For 11 single layers, we calculated the ionisation energy, electron affinity and minimum direct gap with LDA in PySCF, and the results are gathered in the table below. We take the crystal structures as relaxed earlier with rVV10.

| crystal | ionisation energy (eV) | electron affinity (eV) | minimum direct gap (eV) |
|---|---|---|---|
| BAs | 5.126 | 4.35 | 0.779 |
| SnSb2Te4 | 4.383 | 3.82 | 0.824 |
| SnBiSbTe4 | 5.335 | 4.64 | 0.831 |
| GeSnBi4S8 | 6.398 | 5.77 | 0.962 |
| Al2Ge2Se5 | 5.509 | 5.35 | 1.000 |
| PtSnSe4 | 5.620 | 4.81 | 1.144 |
| Ge2SeS | 5.251 | 3.93 | 1.339 |
| SnS | 4.974 | 3.51 | 1.526 |
| GeS | 5.457 | 3.81 | 1.819 |
| AlN | 5.611 | 2.61 | 3.865 |
| MgCl2 | 8.916 | 3.20 | 5.713 |

MgCl2 has the largest minimum direct gap of the table, 5.713 eV. At the other end is BAs, with 0.779 eV. Crystals with a larger minimum direct gap mostly have a smaller electron affinity, although this is a tendency rather than a strict rule. Not every pair follows this. Although PtSnSe4 has a larger minimum direct gap than SnSb2Te4 (1.144 eV against 0.824 eV), its electron affinity is larger (4.81 eV against 3.82 eV). Averaged over the 5 crystals that contain tin, the minimum direct gap is 1.057 eV, compared with 2.419 eV for the remaining crystals.